Density of states near the Fermi level and surface energy of films that contain silver

This entry collects density of states near the Fermi level and surface energy of 10 films that contain silver. We calculated everything with PBEsol, using VASP 6.6.1.

| crystal | crystal structure | film | DOS within 0.2 eV of the Fermi level (states/eV per atom) | surface energy (J/m²) |
|---|---|---|---|---|
| In4CuAg(100) | I422 | 10.1 Å | 0.5 | 0.708 |
| Ag2F(11-20) | CdI2 type | 5.9 Å | 0.1 | 0.812 |
| CuAg2Sn(010) | P2_1/m | 4.6 Å | 0.5 | 0.863 |
| AgAu3(010) | C2/m | 7.2 Å | 0.3 | 1.221 |
| TiAl2Ag(110) | P4/mmm | 6.1 Å | 0.9 | 1.552 |
| NiCu2Ag(100) | I-4m2 | 7.4 Å | 0.6 | 1.675 |
| TiAg(110) | P4/nmm | 4.1 Å | 1.3 | 1.733 |
| AlCoAg(110) | I4mm | 10.2 Å | 0.7 | 1.745 |
| Ag2W3(010) | Fmmm | 6.7 Å | 0.6 | 2.301 |
| TaAgW3(010) | Cm | 6.8 Å | 0.9 | 2.768 |

TaAgW3(010) comes out with the highest surface energy, 2.768 J/m². The lowest surface energy belongs to In4CuAg(100), at 0.708 J/m². Roughly speaking, surface energy follows density of states near the Fermi level: a higher density of states near the Fermi level mostly goes with a higher surface energy.

TiAl2Ag(110) and Ag2W3(010) don't fit this. The density of states near the Fermi level of TiAl2Ag(110) is higher (0.9 states/eV per atom vs. 0.6 states/eV per atom), but its surface energy of 1.552 J/m² is lower than the 2.301 J/m² of Ag2W3(010). Among the crystals, 3 contain copper. Their mean surface energy is 1.082 J/m², against 1.733 J/m² for the remaining ones.